For 14 point defects in crystals that contain arsenic, the defect formation energy, outward shift of the neighbours and maximum shift of a host atom were calculated at the r2SCAN level using VASP. The results are collected in the following table.

```
crystal,crystal structure,defect,defect formation energy (eV),mean outward shift of neighbours (Å),max. shift of a host atom (Å)
GeAsSe,–,"Ge vacancy (site 1 of 2), sheet, cell of 23 atoms",2.63,-0.6,0.92
Ga3Sb2As,I-4m2,"Ga vacancy (next to 4 Sb), cell of 29 atoms",2.38,-0.3,0.36
In5As2P3,Imm2,"P vacancy (site 2 of 2), cell of 29 atoms",2.90,-0.2,0.35
Ga8As7N,R3,"Ga vacancy (site 3 of 4), cell of 31 atoms",2.10,-0.2,0.80
SrAg4SbAs,R3m,"As-on-Sb antisite, cell of 28 atoms",-0.17,-0.2,0.28
In3AsPN,P3m1,"As vacancy, cell of 23 atoms",1.72,-0.2,0.32
Al2Ga4As3P3,Pm,"Ga-on-Al antisite (site 2 of 2), cell of 24 atoms",0.42,0.0,0.01
AlGaAsN,P3m1,"Ga-on-Al antisite, cell of 36 atoms",0.76,0.0,0.03
TaAs2,C2/m,"As vacancy (5-fold site), cell of 35 atoms",3.05,0.1,0.15
RuAs2,Pnnm,"As-on-Ru antisite, cell of 24 atoms",5.06,0.1,0.16
In6Sb5As,P3m1,"Sb-on-In antisite (site 6 of 6), cell of 36 atoms",1.73,0.1,0.18
Al2GaAs3,P3m1,"As-on-Ga antisite, cell of 24 atoms",2.35,0.1,0.18
Al4Sb2AsP,R3m,"Sb-on-P antisite, cell of 32 atoms",0.76,0.2,0.26
Al5SbAs2P2,Imm2,"Sb-on-Al antisite (next to 4 As), cell of 30 atoms",3.01,0.3,0.32
```

Plotting the defect formation energy against the maximum shift of a host atom for these entries gives no recognizable trend. The defect formation energy is highest for the As-on-Ru antisite in RuAs2 and lowest for the As-on-Sb antisite in SrAg4SbAs, at 5.06 eV and -0.17 eV respectively. All defects are taken as neutral. Their energies are given for exchange of atoms with the pure elements.